For 9 point defects in crystals that contain oxygen, this entry gives maximum gap near the Fermi level, change in volume per atom and maximum atomic spin moment as obtained from PBE calculations in VASP 6.6.1.

```
crystal	crystal structure	defect	max. gap near the Fermi level (eV)	change in volume (%)	max. spin moment of an atom (μB)
ZrO2	C2/m	25% Y	4.12	5.21	0.2
LiCdPO4	C2	Tl-doped, +1.6% biaxial strain in the (110) plane, cell of 35 atoms	1.96	1.35	0.3
Al3GaO6	R-3	Ge-doped, cell of 40 atoms	3.04	1.34	0.3
MgZnGeO4	C2/m	12.5% N	1.57	0.50	0.4
Y2O3	P-3m1	5.56% N	2.98	0.42	0.5
Mg2ZnCdO4	P4mm	Cu-doped, cell of 32 atoms	0.23	1.34	0.5
Si3SnO8	C2/m	12.5% N	1.37	1.60	0.6
HfO2	P4_2/nmc	Ta-doped, −2% biaxial strain in the (001) plane, cell of 24 atoms	3.97	-0.26	0.7
MgZnO2	Pmn2_1	Fe-doped, cell of 32 atoms	1.01	0.19	3.5
```

- Between Ta-doped HfO2, at -0.26 %, and ZrO2 with 25% Y, at 5.21 %, lie all other changes in volume per atom of the table.
- Crystals with a larger maximum atomic spin moment tend to have a smaller change in volume per atom.
- Si3SnO8 with 12.5% N runs against this tendency: its maximum atomic spin moment of 0.6 μB is larger than that of MgZnGeO4 with 12.5% N (0.4 μB), yet its change in volume per atom, 1.60 %, is larger than the 0.50 % of MgZnGeO4 with 12.5% N.